# Net spin moments per atom for a set of crystals of four elements

The table lists the net spin moments per atom of 10 crystals of four elements, calculated with PBE+rVV10L in VASP. The calculations used structures that had previously been relaxed with PBE. The calculations do not provide the mean atomic mass. It is obtained from the formula of each crystal.

| crystal | structure | mean atomic mass (u) | net moment per atom (μB) |
|---|---|---|---|
| YFeNi4Se8 | F-43m | 72.2 | 0.0 |
| HfTiCrN3 | Imm2 | 53.4 | 0.3 |
| AlCoAgO3 | Imm2 | 40.3 | 0.5 |
| Mn9Ag2IrN3 | P-3m1 | 63.0 | 1.9 |
| CrFeBP | Pmn2_1 | 37.4 | 0.5 |
| Mn6NiIrN2 | Fm-3m | 60.9 | 1.7 |
| Sr2HfRuO6 | C2/m | 55.1 | 0.2 |
| Mn3FeRu2As3 | Amm2 | 72.0 | 1.4 |
| La2AlRuO6 | P4/mmm | 50.2 | 0.1 |
| Ti2TaCo8Mo | P3m1 | 70.3 | 0.4 |

The largest net spin moment per atom in the table belongs to Mn9Ag2IrN3, at 1.9 μB, and the smallest net spin moment per atom to YFeNi4Se8, at 0.0 μB. The mean atomic mass does not follow the net spin moment per atom in any clear way here. Averaged over the 3 crystals that contain manganese, the net spin moment per atom is 1.7 μB, against 0.3 μB for the rest.